**Crystals that contain cadmium and their computed mean nearest-neighbour distance, density and formation energy**

We computed mean nearest-neighbour distance, density and formation energy with PET-OMat-S in UPET for 20 crystals that contain cadmium, and the table gives the results. The mean atomic mass simply comes from the formula and is not an output of the calculations.

```
crystal         structure  mean nearest-neighbour distance (Å)  density (g/cm³)  formation energy (eV/atom)  mean atomic mass (u)
In2CdS4              Aem2                                2.488              4.1                       -0.59                    67
CdZnS2             P6_3mc                                2.412              4.3                       -0.70                    60
GaCdCuS3               Cm                                2.344              4.5                       -0.57                    57
Cd5SeS4               R3m                                2.581              4.8                       -0.64                    77
Cd3SeS2              P31m                                2.588              4.9                       -0.64                    80
Mg3Zn5Cd2Te10          Pm                                2.726              4.9                       -0.58                    95
MgZnCd2Te4           Pmm2                                2.763              5.0                       -0.56                   103
MgZnCd2Te4            I-4                                2.750              5.0                       -0.57                   103
Cd5HgS6                Cm                                2.572              5.0                       -0.56                    80
MgCd3Te4               Cc                                2.844              5.0                       -0.57                   109
CdAg2HgAs2S6           P1                                2.374              5.1                       -0.20                    73
MgZn2Cd3Te6          P3m1                                2.774              5.2                       -0.52                   105
Cd4Te3Se               Cc                                2.781              5.5                       -0.49                   114
Zn2CdTe3            I-4m2                                2.716              5.5                       -0.46                   104
Ti3CdC              Pm-3m                                2.297              5.8                       -0.48                    54
ZnCdSn3Se5             Cm                                2.740              5.9                       -0.43                    93
ZnCd2Se3       I2_12_12_1                                2.617              5.9                       -0.52                    88
CdHgTeSe            I-4m2                                2.754              6.4                       -0.35                   130
Cd3Mo          Cu3Au type                                2.998              9.4                        0.34                   108
Li2Cd2Pd3Pt9         Fmm2                                2.742             15.5                       -0.28                   145
```

If you compare crystals two at a time, the one with the higher density mostly also has the higher formation energy. Look at ZnCd2Se3 and CdAg2HgAs2S6 to see that the rule is not strict: ZnCd2Se3 has a higher density (5.9 g/cm³ against 5.1 g/cm³), but a lower formation energy (-0.52 eV/atom against -0.20 eV/atom). The formation energy runs from -0.70 eV/atom for CdZnS2 up to 0.34 eV/atom for Cd3Mo.